# Table: volume per atom, density and formation energy of crystals that contain tantalum

Here are volume per atom, density and formation energy for 11 crystals that contain tantalum. None of these are measured. They were calculated with PBEsol in SIESTA 5.4.2. Mean atomic mass comes from the formula alone. No calculation is needed.

```
crystal      structure  volume per atom (Å³)  density (g/cm³)  mean atomic mass (u)  formation energy (eV/atom)
Ta4Nb2CN5           Pm                  11.4             12.1                    83                     -1.4133
TaAlO4          Cmc2_1                  11.8              6.4                    45                     -2.8230
TiTaAl2         I4/mmm                  16.0              7.3                    71                     -0.3308
YTaN2         P6_3/mmc                  11.9             10.4                    74                     -1.8783
TaAg3Te2Se2       Cmm2                  30.6              6.2                   115                     -0.1987
TaVO5             P2/m                  12.0              6.2                    45                     -2.6174
Sr2ZrTaO6       P4/mmm                  13.5              6.7                    54                     -3.2928
TaNbBi2             Pc                  22.7             12.6                   173                      0.4590
TaNbBi2           Imm2                  22.7             12.7                   173                      0.4553
Ta2Nb2CN3         Cmmm                  10.7             11.7                    75                     -1.2189
TaMo         CsCl type                  16.4             14.0                   138                     -0.1943
```

TaNbBi2 (Pc) has the highest formation energy, at 0.4590 eV/atom. Sr2ZrTaO6 has the lowest, at -3.2928 eV/atom. Crystals with a higher mean atomic mass mostly have a higher formation energy as well. The tendency does not hold for Ta4Nb2CN5 and TiTaAl2. The mean atomic mass is 83 u for Ta4Nb2CN5 and 71 u for TiTaAl2. The formation energy is -1.4133 eV/atom for Ta4Nb2CN5 and -0.3308 eV/atom for TiTaAl2, so lower for Ta4Nb2CN5. Split the table in two. The 3 crystals that contain oxygen have a mean formation energy of -2.9111 eV/atom. The rest have a mean of -0.5400 eV/atom.